Data for crystals of space group P3m1: calculated refractive index and estimated Vickers hardness

We calculated the refractive index and estimated Vickers hardness of 7 crystals of space group P3m1 with PBEsol. The calculations were run in VASP, and the results are collected in the table below. Unlike the other columns, the mean atomic mass was not calculated but simply taken from the formula.

```
crystal   mean atomic mass (u)  long-wavelength refractive index  estimated Vickers hardness (GPa)
SiSnC2                      43                              2.89                             17.55
InSiCN                      42                              2.70                             14.91
Al3As2P                     44                              3.02                              6.26
Al2GaP3                     36                              3.01                              7.25
AlGaInN3                    42                              2.78                             12.41
GeSiC2                      31                              2.75                             25.33
AlBN2                       16                              2.22                             21.38
```

- As a rule, crystals with a higher estimated Vickers hardness have a lower refractive index, though the tendency is not strict.
- SiSnC2 and InSiCN show an exception. The estimated Vickers hardness is higher for SiSnC2 (17.55 GPa, against 14.91 GPa for InSiCN), yet the refractive index of SiSnC2 is higher: 2.89 against 2.70.
- Among these crystals the refractive index is highest for Al3As2P and lowest for AlBN2, with values of 3.02 and 2.22.